### Point defects in crystals that contain oxygen and their change in volume per atom, substitution energy and gap between filled and empty levels

The table lists the change in volume per atom, substitution energy and gap between filled and empty levels of 10 point defects in crystals that contain oxygen. All values were calculated with PBEsol in VASP 6.6.1.

| crystal | crystal structure | defect | change in volume (%) | substitution energy (eV) | gap between filled and empty levels (eV) |
|---|---|---|---|---|---|
| CaH2CClO3 | C2/m | Mg-doped, cell of 32 atoms | −3.262 | 2.0 | 3.34 |
| Ba2HfTiO6 | Fm-3m | Sr-doped, cell of 40 atoms | −0.652 | −0.1 | 2.39 |
| Ba2ZrTiO6 | Fm-3m | Pb-doped, cell of 40 atoms | −0.403 | 4.4 | 2.39 |
| ZrO2 | Pca2_1 | Hf-doped, cell of 24 atoms | −0.371 | −0.3 | 3.86 |
| SrHfO3 | I4/mcm | F-doped, cell of 30 atoms | 0.843 | 1.7 | 0.00 |
| Si2SnO6 | C2 | Bi-doped, cell of 36 atoms | 1.305 | 2.4 | 0.42 |
| Si3GeO8 | Immm | Ga-doped, cell of 36 atoms | 2.280 | 4.4 | 0.00 |
| SiGe2SnO8 | Imm2 | Sb-doped, cell of 36 atoms | 3.594 | 2.3 | 0.00 |
| LiGaO2 | R-3m | F-doped, cell of 28 atoms | 3.749 | 1.7 | 0.00 |
| AlPO4 | C222_1 | Pb-doped, cell of 24 atoms | 6.228 | 6.5 | 0.31 |

Crystals with a larger gap between filled and empty levels mostly have a smaller change in volume per atom. An exception is Pb-doped AlPO4. Its gap between filled and empty levels of 0.31 eV is larger than the 0.00 eV of F-doped SrHfO3. Its change in volume per atom of 6.228 % is larger than the 0.843 % of F-doped SrHfO3. Among these crystals, 3 contain silicon. Their mean gap between filled and empty levels is 0.14 eV. For the rest it is 1.76 eV.

Only neutral defects are considered. The energies are for atoms exchanged with the pure elements.